Calculated ionisation energy and band gap for films that contain gallium

The following table collects the ionisation energy and band gap for 12 films that contain gallium. Every entry comes from a calculation with PBEsol in VASP 6.6.1.

| crystal | crystal structure | film | ionisation energy (eV) | band gap (eV) |
|---|---|---|---|---|
| Ga5InP6(010) | Cm | 17.5 Å | 5.29 | 0.9 |
| Ga2CuAgO4(11-20) | P-6m2 | 4.5 Å | 4.75 | 0.5 |
| Ga3As2P(11-20) | P3m1 | 3.9 Å | 5.34 | 1.6 |
| GaInAs2(010) | Cm | 6.2 Å | 4.96 | 0.3 |
| VGaC2(11-20) | P6_3mc | 8.3 Å | 4.54 | 0.4 |
| Ga5InAs6(10-10) | P31m | 12.1 Å | 5.08 | 1.1 |
| Al2GaP3(100) | I-4m2 | 3.9 Å | 5.88 | 2.1 |
| GaAs(11-20) | wurtzite | 8.0 Å | 5.21 | 1.3 |
| Al4GaAs5(100) | Imm2 | 8.0 Å | 5.31 | 1.1 |
| Al5Ga3In2N10(11-20) | – | 8 Å, In at the surface | 5.27 | 1.4 |
| AlGa3InAs5(010) | Imm2 | 4.1 Å | 5.12 | 1.3 |
| GaAlN2(110) | P4/mmm | 4.1 Å | 4.48 | 1.1 |

Comparing the columns, crystals with a larger band gap mostly have a higher ionisation energy as well. An exception appears with AlGa3InAs5(010) and Ga5InP6(010). Although AlGa3InAs5(010) has the larger band gap (1.3 eV against 0.9 eV), its ionisation energy of 5.12 eV is lower than the 5.29 eV of Ga5InP6(010). The highest ionisation energy in the table belongs to Al2GaP3(100) (5.88 eV). The lowest belongs to GaAlN2(110) (4.48 eV).